Arsenic vacancies compared by maximum shift of a host atom and outward shift of the neighbours

We calculated the maximum shift of a host atom and outward shift of the neighbours of 15 arsenic vacancies with PET-OMat-S in UPET, and the results are listed below.

| crystal | crystal structure | defect | max. shift of a host atom (Å) | mean outward shift of neighbours (Å) |
|---|---|---|---|---|
| InAs | zinc blende | As vacancy, cell of 31 atoms | 0.2 | −0.17 |
| CaAgAs | P-62m | As vacancy (next to 6 Ag and 3 Ca), cell of 26 atoms | 0.2 | −0.12 |
| Al4Ga3As7 | R3m | As vacancy (site 1 of 7), cell of 41 atoms | 0.2 | −0.21 |
| Al4Ga2As5P | P3m1 | As vacancy (site 2 of 5), cell of 35 atoms | 0.3 | −0.23 |
| CaFe2As2 | I4/mmm | As vacancy, cell of 24 atoms | 0.3 | −0.27 |
| Al4GaAs5 | Imm2 | As vacancy (next to 3 Al and 1 Ga), cell of 29 atoms | 0.3 | −0.19 |
| Ga2InAs3 | P3m1 | As vacancy (next to 1 Ga and 3 In), cell of 23 atoms | 0.4 | −0.19 |
| Al2Ga2InAs5 | R3m | As vacancy (next to 4 Ga), cell of 29 atoms | 0.4 | −0.16 |
| LaSb2As3 | P-6m2 | As vacancy (next to 3 La and 3 Sb), cell of 23 atoms | 0.4 | −0.05 |
| AlBAs2 | R3m | As vacancy (next to 1 B), cell of 27 atoms | 0.5 | 0.35 |
| GaAs | zinc blende | As vacancy, cell of 53 atoms | 0.5 | −0.08 |
| Al2GaAs2P | P3m1 | As vacancy (next to 1 Al and 3 Ga), cell of 23 atoms | 0.5 | −0.13 |
| AlGaSbAs | R3m | As vacancy, cell of 27 atoms | 0.8 | −0.15 |
| SrNiAgAs2 | I-4m2 | As vacancy, +2% biaxial strain in the (001) plane, cell of 24 atoms | 0.9 | −0.24 |
| Ga6SbAs5 | P3m1 | As vacancy (site 1 of 5), cell of 35 atoms | 2.6 | −0.66 |

No crystal here goes above the outward shift of the neighbours of the As vacancy in AlBAs2, which is 0.35 Å, or below that of the As vacancy in Ga6SbAs5, which is −0.66 Å. Knowing the maximum shift of a host atom of a crystal here tells you little about its outward shift of the neighbours.